# Calculated elastic constant C12 and Debye temperature for crystals that contain germanium

This brief covers 12 crystals that contain germanium. The elastic constant C12 and Debye temperature in the table come from my PET-MAD-S 1.6 calculations in UPET 0.3.1.

| crystal | structure | C12 (GPa) | elastic Debye temperature (K) |
|---|---|---|---|
| Ge5SnN8 | I-4 | 152.7 | 579 |
| MoGePbO6 | P312 | 124.3 | 350 |
| Cu3Ge | Cu3Au type | 101.8 | 305 |
| MgGeN2 | P3m1 | 90.5 | 635 |
| AuGe2 | fluorite | 81.8 | 161 |
| RuGe2 | I4/mcm | 81.0 | 357 |
| Si2GeSnC2 | I-4m2 | 58.5 | 551 |
| SiGe | wurtzite | 53.0 | 421 |
| Si3Ge3Sn2C2 | R3m | 52.4 | 373 |
| Ge9C | R3m | 47.1 | 351 |
| SiGe | R3 | 35.9 | 432 |
| GeSn2Pb | P-4m2 | 24.4 | 175 |

The highest Debye temperature in the table belongs to MgGeN2, at 635 K, and the lowest to AuGe2, at 161 K. I find no clear link between the Debye temperature and the elastic constant C12 for these crystals. For MoGePbO6 and Ge9C, a near match in Debye temperature (350 K, 351 K) comes with a clear gap in elastic constant C12 (124.3 GPa, 47.1 GPa).